This table holds calculated density, volume per atom and formation energy for 13 crystals that contain tin. The method was r2SCAN+SOC, and the program was the unnamed code. The mean atomic mass is not a calculated result but follows from the formula.

```
crystal   structure  density (g/cm³)  volume per atom (Å³)  formation energy (eV/atom)  mean atomic mass (u)
In7Au4Sn      P-43m            10.06                  23.5                     -0.3024                142.53
AuPdSn2       P-3m1            10.59                  21.2                     -0.3349                135.20
AuPd2Sn      P4/mmm            13.01                  16.9                     -0.3248                132.13
BaCuSn3        I4mm             6.88                  26.9                     -0.4229                111.40
AgPd2Sn      P4/mmm            10.81                  16.9                     -0.3100                109.86
CuAg2Sn3       R-3c             8.13                  21.6                      0.1039                105.90
GeSn       wurtzite             5.53                  28.7                      0.0464                 95.67
GaSn       wurtzite             5.51                  28.4                      0.1652                 94.22
Cu5Sn           R32             9.20                  13.1                      0.0488                 72.74
V5Sn           Cmmm             7.16                  14.4                     -0.0571                 62.24
Al3Cu2Sn       Fmm2             5.71                  15.8                     -0.0318                 54.46
Si11Sn         P3m1             2.79                  21.2                      0.0625                 35.64
Si2SnC5        P3m1             4.45                  11.0                      0.8202                 29.37
```

Crystals with a higher mean atomic mass mostly have a lower formation energy. An exception is CuAg2Sn3. Its mean atomic mass, 105.90 u, is higher than that of V5Sn, 62.24 u, but its formation energy, 0.1039 eV/atom, is higher than the -0.0571 eV/atom of V5Sn. For the 3 crystals that contain palladium, the formation energy averages -0.3232 eV/atom. The remaining crystals average 0.0433 eV/atom. Formation energy ranges from -0.4229 eV/atom for BaCuSn3 to 0.8202 eV/atom for Si2SnC5.